Calculations with PBE in ABINIT give the formation energy and band gap listed below for 6 crystals with the spinel structure.

| crystal | formation energy (eV/atom) | band gap (eV) |
|---|---|---|
| ZnGa2O4 | -1.74 | 2.34 |
| Si2GeN4 | -0.67 | 3.04 |
| ZnAl2O4 | -2.61 | 3.83 |
| ZnIn2Se4 | -0.54 | 0.00 |
| ZnIn2O4 | -1.47 | 1.19 |
| Na2WO4 | -2.16 | 4.99 |

The band gap is largest for Na2WO4, at 4.99 eV, and smallest for ZnIn2Se4, at 0.00 eV. In most cases, the crystals with a larger band gap are those with a lower formation energy. The tendency does not hold for every pair. For Si2GeN4, the band gap is larger than for ZnGa2O4 (3.04 eV and 2.34 eV), but the formation energy is higher (-0.67 eV/atom and -1.74 eV/atom). For ZnAl2O4 3.83 eV, ZnGa2O4 2.34 eV, ZnIn2O4 1.19 eV, where one element is replaced by the next one down its group, the band gap decreases at each step.

Band gaps calculated with PBE are usually smaller than measured ones.